### Films that contain silicon: mean nearest-neighbour distance and surface energy

Table of mean nearest-neighbour distance and surface energy for 18 films that contain silicon. The calculations were done in MACE 0.3.16 with MACE-MPA-0.

| crystal | crystal structure | film | mean nearest-neighbour distance (Å) | surface energy (J/m²) |
|---|---|---|---|---|
| CoReSi2(001) | P2_1 | 14.0 Å | 2.36 | 2.496 |
| NiIrSi2(100) | Pmn2_1 | 12.2 Å | 2.34 | 1.887 |
| SrAlSi(11-20) | P-6m2 | 10.6 Å | 2.74 | 0.895 |
| SnSiO4(100) | P-42_1m | 9.1 Å | 1.76 | 0.836 |
| VNiSi(110) | half-Heusler | 5.8 Å | 2.32 | 1.930 |
| BaLi2Si(100) | Pmmn | 7.0 Å | 2.80 | 0.596 |
| PtSiS(001) | P2_13 | 5.8 Å | 2.27 | 0.271 |
| TiTaSiGe(100) | Pmmn | 7.2 Å | 2.56 | 1.864 |
| WSiGe(010) | Pmmn | 4.0 Å | 2.56 | 1.702 |
| Ti3Co2NiSi3(110) | Amm2 | 6.9 Å | 2.34 | 2.601 |
| TiTa2Si6(001) | C222 | 6.6 Å | 2.58 | 1.978 |
| HfTiSi2(100) | Pmn2_1 | 3.7 Å | 2.55 | 1.822 |
| Si3Ge2SnC2(11-20) | P3m1 | 5.4 Å | 2.07 | 0.727 |
| MnSi(001) | P2_13 | 4.5 Å | 2.35 | 1.832 |
| Zr3VRu3Si2(10-10) | P-62m | 17.2 Å | 2.59 | 2.367 |
| YTaSi2(010) | Pmc2_1 | 5.3 Å | 2.58 | 1.515 |
| Co3Si(0001) | P6_3/mmc | 7.9 Å | 2.44 | 2.058 |
| FePdSi2(001) | P2_1 | 18.7 Å | 2.34 | 1.473 |

We see no clear connection between surface energy and mean nearest-neighbour distance for these crystals. The mean nearest-neighbour distance runs from 1.76 Å for SnSiO4(100) up to 2.80 Å for BaLi2Si(100).